Calculations with RPBE in SIESTA give the density of states near the Fermi level and work function of 11 films with (110) faces. The table collects the results. Before these calculations, all structures were relaxed with PBEsol.

```
crystal,crystal structure,film,DOS within 0.2 eV of the Fermi level (states/eV per atom),work function (eV)
PtGe2(110),Pnnm,12.7 Å,0.34,4.10
CoRuSi2(110),P4/mmm,8.1 Å,0.39,4.47
HfTiNbN3(110),I4mm,6.6 Å,0.42,2.21
HfTi2CN2(110),I4/mmm,4.4 Å,0.43,2.40
Al2CuRh(110),P4/mmm,6.3 Å,0.44,4.43
TiH2(110),fluorite,7.7 Å,0.47,2.55
NiRuSi2(110),P4/mmm,6.2 Å,0.52,4.51
Mn2CdSi(110),P4/mmm,3.9 Å,0.72,3.97
TiNbRu2(110),P4/mmm,6.5 Å,0.78,4.05
WGe2(110),I4/mmm,4.7 Å,0.91,4.27
NiRu(110),P4/mmm,9.0 Å,1.52,4.47
```

At the top of the range lies NiRuSi2(110), with a work function of 4.51 eV. At the bottom lies HfTiNbN3(110), with 2.21 eV. For these crystals, the work function and the density of states near the Fermi level appear to be unrelated.